I calculated the band gaps of 12 crystals of space group Pmm2 that contain phosphorus with HSE06@PBE in GPAW 26.7.0, and the results are in the table below. The relaxation of the structures was done separately, with r2SCAN, before these calculations. I added the mean atomic mass for comparison. It comes from the formula, not from the calculations. Some of these crystals exist only on paper, and calculations like these don't show which of them can actually be made.

| crystal | band gap (eV) | mean atomic mass (u) |
|---|---|---|
| Al2InP3 | 2.17 | 43.62 |
| AlGaAsP | 2.13 | 50.65 |
| Al3Ga3As2P4 | 2.00 | 46.99 |
| Al4As3P | 1.97 | 45.46 |
| AlGa5As4P2 | 1.92 | 61.44 |
| Al3InAs2P2 | 1.80 | 50.94 |
| AlInAsP | 1.77 | 61.92 |
| Al3InSbP3 | 1.53 | 51.31 |
| B4SbAsP2 | 1.29 | 37.73 |
| GaInAsP | 0.98 | 72.61 |
| In3AsP2 | 0.86 | 80.22 |
| Ga2SbP | 0.85 | 73.05 |

Of all the crystals here, Al2InP3 has the largest band gap (2.17 eV), while Ga2SbP has the smallest (0.85 eV). There is a general tendency for the mean atomic mass to fall as the band gap rises, though not in every case. Compare AlGaAsP and B4SbAsP2: the band gap is larger for AlGaAsP (2.13 eV, against 1.29 eV), but the mean atomic mass is higher (50.65 u, against 37.73 u). Taking the 8 crystals that contain aluminium on their own, their band gap averages 1.91 eV, against 0.99 eV for the rest.